# Calculated minimum direct gap and ionisation energy of films that contain nitrogen

Here you find 10 films that contain nitrogen with their minimum direct gap and ionisation energy, each calculated with PW91 in SIESTA. Before these calculations, another method, PBE, relaxed the structures.

| crystal | crystal structure | film | minimum direct gap (eV) | ionisation energy (eV) |
|---|---|---|---|---|
| Ga2InN3(100) | Cmc2_1 | 15.0 Å | 1.13 | 6.029 |
| ZnSiN2(11-20) | R3m | 7.7 Å | 1.26 | 5.422 |
| AlGaAsN(11-20) | P3m1 | 3.6 Å | 2.32 | 5.378 |
| Nb3N5(001) | Cmcm | 5.2 Å | 0.43 | 5.245 |
| GaInN2(11-20) | R3m | 10.2 Å | 0.71 | 5.199 |
| Ta3N5(001) | Cmcm | 5.2 Å | 0.78 | 5.183 |
| AlBN2(11-20) | P3m1 | 8.6 Å | 2.75 | 5.153 |
| Al2PN(11-20) | P3m1 | 8.7 Å | 1.12 | 4.941 |
| InBPN(11-20) | P3m1 | 10.1 Å | 0.35 | 4.575 |
| Sc2GaN3(10-10) | P-3m1 | 10.9 Å | 1.29 | 4.082 |

This set of crystals shows no clear link between ionisation energy and minimum direct gap. The ionisation energy is 5.422 eV for ZnSiN2(11-20) and 5.378 eV for AlGaAsN(11-20), almost equal. The minimum direct gap, however, is 1.26 eV for ZnSiN2(11-20) and 2.32 eV for AlGaAsN(11-20).